# Maximum zone-centre phonon frequencies without LO shift of crystals that contain tungsten

For 9 crystals that contain tungsten, the maximum zone-centre phonon frequencies without LO shift shown below come from calculations with PBEsol, run in VASP. Of all the numbers in the table, only the mean atomic mass is fixed by the formula instead of calculated.

| crystal | structure | max. phonon at Γ, no LO shift (cm⁻¹) | mean atomic mass (u) |
|---|---|---|---|
| WO3 | P4/ncc | 1060 | 57.96 |
| Al6WO12 | R-3 | 880 | 28.30 |
| NbWCN | Pmm2 | 669 | 75.69 |
| Cr2WSi6 | C222 | 477 | 50.70 |
| WSiGe | Cmmm | 400 | 94.85 |
| WMoSi2Ge2 | C2/m | 384 | 80.20 |
| WMo3 | P4/mmm | 252 | 117.92 |
| RuW | P4/mmm | 216 | 142.45 |
| RhW | P4/mmm | 186 | 143.38 |

By and large, the higher the mean atomic mass, the lower the maximum zone-centre phonon frequency without LO shift. Not every pair fits. With a mean atomic mass of 57.96 u, WO3 is ahead of Al6WO12 at 28.30 u, but its maximum zone-centre phonon frequency without LO shift of 1060 cm⁻¹ is higher than the 880 cm⁻¹ of Al6WO12. Looking at maximum zone-centre phonon frequency without LO shift alone, WO3 leads with 1060 cm⁻¹, and RhW trails with 186 cm⁻¹.